Calculations with LDA in Quantum ESPRESSO provided the volume per atom, minimum direct gap and density of the 7 crystals that contain magnesium in the table. Mean atomic masses were computed from the formula of each crystal and are not results of the calculations.

```
crystal            volume per atom (Å³)  minimum direct gap (eV)  density (g/cm³)  mean atomic mass (u)
MgBr2 (CdI2 type)                24.950                    4.147              4.1                 61.37
NaMgAs (P4/nmm)                  21.798                    1.067              3.1                 40.74
Mg2SiGeO6 (R3)                    9.038                    5.101              4.5                 24.53
MgTiO3 (R3c)                      9.851                    3.638              4.1                 24.03
MgSiN2 (R-3m)                     8.222                    5.298              4.1                 20.10
MgSiO3 (R3c)                      8.198                    5.962              4.1                 20.08
MgC2 (C2/m)                      11.450                    3.431              2.3                 16.11
```

The minimum direct gap ranges from 1.067 eV for NaMgAs to 5.962 eV for MgSiO3. Crystals with a larger minimum direct gap tend to have a smaller volume per atom, although not without exception. An exception is MgBr2: its minimum direct gap is larger than that of MgC2 (4.147 eV against 3.431 eV), yet its volume per atom is larger (24.950 Å³ against 11.450 Å³). Averaged over the 3 crystals that contain silicon, the minimum direct gap is 5.454 eV, while the other crystals give a mean of 3.071 eV. Volumes calculated with LDA tend to fall slightly below measured values, so the densities are slightly overestimated.